What follows is a table of maximum gap near the Fermi level and distance to the site's neighbours for 8 bismuth-doped crystals, computed with r2SCAN in the unnamed code.

| crystal | crystal structure | defect | max. gap near the Fermi level (eV) | mean distance to neighbours (Å) |
|---|---|---|---|---|
| Cu2HgSnSe4 | I-42m | Bi-doped, cell of 40 atoms | 0.2 | 2.792 |
| AuSbTe | C2/c | Bi-doped, cell of 36 atoms | 0.2 | 3.231 |
| Ti3SnS8 | – | Bi-doped, sheet, cell of 36 atoms | 0.4 | 2.726 |
| IrSnSe | P2_1/c | Bi-doped, cell of 36 atoms | 0.4 | 2.725 |
| PbTe | rock salt | Bi-doped, cell of 32 atoms | 0.8 | 3.237 |
| SiC | P6_3mc | Bi-doped, cell of 32 atoms | 1.6 | 2.167 |
| Rb2SnCl6 | Fm-3m | Bi-doped, cell of 36 atoms | 2.3 | 2.599 |
| Sn2O3 | – | Bi-doped, sheet, cell of 30 atoms | 2.4 | 2.354 |

On the whole, the maximum gap near the Fermi level goes down as the distance to the site's neighbours goes up: where the distance to the site's neighbours is larger, the maximum gap near the Fermi level is mostly smaller. An example that does not fit is Bi-doped PbTe, whose distance to the site's neighbours of 3.237 Å is larger than the 2.792 Å of Bi-doped Cu2HgSnSe4, while its maximum gap near the Fermi level, at 0.8 eV, is larger than the 0.2 eV of Bi-doped Cu2HgSnSe4. The distance to the site's neighbours ranges from 2.167 Å for Bi-doped SiC up to 3.237 Å for Bi-doped PbTe.